Table of density of states near the Fermi level, band gap, formation energy and volume per atom for crystals that contain yttrium

The table lists density of states near the Fermi level, band gap, formation energy and volume per atom for 6 crystals that contain yttrium, calculated with PBE in CP2K 2026.2.

| crystal | structure | DOS within 0.2 eV of the Fermi level (states/eV per atom) | band gap (eV) | formation energy (eV/atom) | volume per atom (Å³) |
|---|---|---|---|---|---|
| YNb | Cm | 1.3 | 0.000 | 0.29 | 24.7 |
| LaYRu4Sb4 | C2/m | 0.5 | 0.000 | −0.33 | 22.2 |
| YSi2 | P6/mmm | 0.6 | 0.000 | −0.53 | 19.1 |
| YIr2Si2 | I4/mmm | 0.3 | 0.000 | −1.07 | 16.5 |
| YRe2SiC | Cmcm | 0.4 | 0.000 | −0.47 | 15.6 |
| YScMn2O6 | P-3m1 | 0.1 | 0.000 | −2.67 | 12.1 |

With 24.7 Å³, YNb tops the table in volume per atom. At the bottom is YScMn2O6, with 12.1 Å³. Broadly, a crystal with a higher density of states near the Fermi level also has a larger volume per atom. An exception: YSi2 has the higher density of states near the Fermi level (0.6 states/eV per atom against 0.5 states/eV per atom for LaYRu4Sb4) but a smaller volume per atom (19.1 Å³ against 22.2 Å³).